**Calculated band gap and formation energy, crystals that contain chlorine**

The following table holds band gap and formation energy of 6 crystals that contain chlorine, as computed with PBEsol in Quantum ESPRESSO 7.5. The mean atomic mass is not a calculated result. It follows directly from the formula.

```
crystal              band gap (eV)  mean atomic mass (u)  formation energy (eV/atom)
ZnCdNCl (R3m)                0.000                    57                     -0.1895
Ag2AuCl3 (Cmcm)              0.146                    87                     -0.2852
Zn2Hg2P2BrCl (P3m1)          0.000                    89                     -0.2933
Tl3Br2Cl (P-6m2)             1.700                   135                     -0.9070
La3Al2Ga2Cl (Cm)             0.000                    81                     -0.9425
Cs2Pb2Br3Cl3 (Pmmm)          1.508                   103                     -1.4822
```

The table shows the mean atomic mass mostly following the band gap: larger band gap, higher mean atomic mass. Ag2AuCl3 and Zn2Hg2P2BrCl do not fit the tendency. With the larger band gap (0.146 eV against 0.000 eV), Ag2AuCl3 still has the lower mean atomic mass (87 u against 89 u). Mean band gap: 1.069 eV for the 3 crystals that contain bromine, 0.049 eV for all others.

These calculations do not show whether all of these crystals can be made, and some exist only on paper.